Point defects in crystals that contain molybdenum: distance to the site's neighbours and change in volume per atom

This table lists distance to the site's neighbours and change in volume per atom for 9 point defects in crystals that contain molybdenum. All values were calculated with rVV10 in the unnamed code.

| crystal | crystal structure | defect | mean distance to neighbours (Å) | change in volume (%) |
|---|---|---|---|---|
| MoTeS | P3m1 | 25% N | 2.1258 | -4.7 |
| MoSe2 | P6_3/mmc | 12.5% V | 2.5206 | -0.6 |
| Mo4Te5Se3 | Cm | 10% As | 2.5627 | -2.1 |
| W3MoTe4Se4 | Pm | Cl-doped, cell of 24 atoms | 2.6942 | -1.5 |
| WMo3S8 | P-6m2 | Br-doped, cell of 36 atoms | 2.7005 | 0.6 |
| TaMoTeSe3 | P3m1 | Nb-doped, cell of 24 atoms | 2.7081 | 0.9 |
| MoTeSe | P-6m2 | Sb-doped, cell of 24 atoms | 2.8100 | -0.2 |
| WMo3Te7Se | P3m1 | 14.3% Sb | 2.8131 | -1.4 |
| NbMoS4 | P-6m2 | 6.25% Sb | 2.9806 | 2.4 |

Where the change in volume per atom is larger, the distance to the site's neighbours is usually larger too. Br-doped WMo3S8 and WMo3Te7Se with 14.3% Sb run against this tendency. The change in volume per atom of Br-doped WMo3S8 is larger, at 0.6 % against -1.4 %. Yet its distance to the site's neighbours is smaller, at 2.7005 Å against 2.8131 Å. The distance to the site's neighbours ranges from 2.1258 Å for MoTeS with 25% N to 2.9806 Å for NbMoS4 with 6.25% Sb.